For 10 crystals that contain antimony, the Young's modulus and bulk modulus were calculated with PET-OMat-S using UPET, and the results are given below.

| crystal | structure | Young's modulus (GPa) | bulk modulus (GPa) |
|---|---|---|---|
| V3Al3BiSb2 | C2 | 187.0 | 114.68 |
| IrSb3 | Im-3 | 137.9 | 98.26 |
| Mn6AlBSb | P-6 | 130.7 | 104.63 |
| Ga6Sb2AsP3 | P1 | 96.3 | 59.43 |
| Cr2BiSb | P-6m2 | 93.6 | 68.44 |
| MnSnSbAsO8 | Cm | 84.0 | 59.68 |
| AlGaSbAs | P3m1 | 79.8 | 54.01 |
| AlGa6Sb7 | R3m | 73.9 | 46.21 |
| Ga4InSb3As2 | R3m | 70.8 | 47.25 |
| In2AuSb3 | Imm2 | 11.8 | 40.20 |

- Among the listed crystals, the bulk modulus of V3Al3BiSb2 is highest and that of In2AuSb3 is lowest, with 114.68 GPa and 40.20 GPa respectively.
- For most crystals in the table, a higher bulk modulus is accompanied by a higher Young's modulus.
- Against this tendency, the Young's modulus of Mn6AlBSb (130.7 GPa) is lower than that of IrSb3 (137.9 GPa), even though the bulk modulus of Mn6AlBSb (104.63 GPa) is higher than that of IrSb3 (98.26 GPa).
- The average bulk modulus differs between the 4 crystals that contain gallium (51.73 GPa) and the rest of the table (80.98 GPa).

Whether each of these crystals can actually be made is not established by such calculations, and some are known only on paper.